Below are 14 crystals that contain gallium. The columns give their elastic constant C44, minimum optical phonon frequency, estimated Vickers hardness and Poisson's ratio. These values come from PET-OMAD-S calculations in UPET.

```
crystal               C44 (GPa)  min. optical phonon at Γ (cm⁻¹)  estimated Vickers hardness (GPa)  Poisson's ratio
AlGaIn2Sb4 (P-42m)        30.33                            41.67                              3.51            0.275
Al2Ga4As3P3 (P3m1)        32.23                            39.35                              5.94            0.267
Al2GaN3 (P3m1)            94.95                           143.98                             16.50            0.259
Al4GaP5 (R3m)             37.92                            61.47                              6.52            0.276
GaIn4P5 (I-4m2)           43.85                            53.86                              4.92            0.292
AlGa3InP5 (R3m)           34.32                            44.66                              6.01            0.276
Ga3InB2P6 (P3m1)          41.96                            41.57                              7.40            0.273
Ga3InSb4 (P-43m)          33.25                            44.17                              3.75            0.278
Al2GaAs2N (I-4m2)         60.16                            74.75                              6.89            0.285
Al2Ga5Sb3As4 (R3m)        29.52                            29.92                              4.84            0.261
AlGaIn4P6 (P3m1)          28.25                            35.64                              5.02            0.294
Ga3AlN4 (P3m1)            89.41                           102.81                             15.76            0.265
Ga3As2P (I-4m2)           50.11                            66.42                              5.81            0.263
Al3Ga2In2As7 (I-4m2)      40.63                            39.24                              4.71            0.285
```

Crystals with a higher minimum optical phonon frequency mostly have a higher elastic constant C44 as well. This is a tendency, not a strict rule. Compare AlGaIn2Sb4 with Al3Ga2In2As7. The minimum optical phonon frequency is higher for AlGaIn2Sb4, at 41.67 cm⁻¹ against 39.24 cm⁻¹. The elastic constant C44 of AlGaIn2Sb4, 30.33 GPa, is nevertheless lower than that of Al3Ga2In2As7, 40.63 GPa. Al2GaN3 has the highest elastic constant C44 in the table, at 94.95 GPa. AlGaIn4P6 has the lowest, at 28.25 GPa. Split the table by whether the crystals contain nitrogen. The 3 that do have a mean elastic constant C44 of 81.51 GPa. The rest have 36.58 GPa.